A table of elastic constant C12, shear modulus, elastic constant C44 and elastic constant C11 for crystals of space group P4/mmm

This table collects calculated elastic constant C12, shear modulus, elastic constant C44 and elastic constant C11 for 12 crystals of space group P4/mmm, obtained with PET-OMAD-S in UPET.

```
crystal	C12 (GPa)	shear modulus (GPa)	C44 (GPa)	C11 (GPa)
ZrMoCN	234.4	137.58	87	504.65
TaCo2Ru	233.2	133.12	177	372.29
TiTa4Ru5	154.8	75.06	83	362.46
Sr2ScAsO6	81.2	88.94	68	290.07
Ga2CoRu	153.6	87.45	105	271.63
Hf2W2PbS6	39.8	47.50	47	268.16
AlCu	105.8	45.46	45	168.01
CuSe3	52.8	12.24	2	148.09
CaLi2HfSn4	32.5	33.92	32	87.90
Cs2YAgI6	8.0	6.56	3	42.49
RbN3	10.4	4.84	1	29.80
K2NiCl4	3.1	7.51	6	29.11
```

The shear modulus of ZrMoCN, 137.58 GPa, is the highest value in the table, and that of RbN3, 4.84 GPa, is the lowest. As a tendency, the shear modulus increases with the elastic constant C11, so crystals with a higher elastic constant C11 mostly show a higher shear modulus. Compared with Sr2ScAsO6, TiTa4Ru5 has a higher elastic constant C11 (362.46 GPa against 290.07 GPa) but a lower shear modulus (75.06 GPa against 88.94 GPa), which runs against the trend. The 3 crystals that contain ruthenium have a mean shear modulus of 98.54 GPa, while the others have one of 42.73 GPa.